Using SevenNet with SevenNet-l3i5, the mean nearest-neighbour distance and surface energy were calculated for 7 films that contain aluminium. The table shows the results.

| crystal | crystal structure | film | mean nearest-neighbour distance (Å) | surface energy (J/m²) |
|---|---|---|---|---|
| Al2O3(100) | C2/m | 11.5 Å | 1.8008 | 0.635 |
| AlGa2N3(11-20) | P3m1 | 6.4 Å | 1.8710 | 1.837 |
| GaAlAs2(11-20) | P3m1 | 4.0 Å | 2.4202 | 0.488 |
| MnAlGe(100) | P4/nmm | 9.6 Å | 2.5052 | 1.296 |
| AlPt(110) | CsCl type | 15.3 Å | 2.6176 | 0.839 |
| TiTaAl4(010) | Amm2 | 7.7 Å | 2.7520 | 1.679 |
| AlSb(100) | I-4m2 | 13.7 Å | 2.7912 | 0.430 |

Of all the crystals listed, AlGa2N3(11-20) has the highest surface energy (1.837 J/m²) and AlSb(100) the lowest (0.430 J/m²). No clear connection between surface energy and mean nearest-neighbour distance appears among the crystals listed.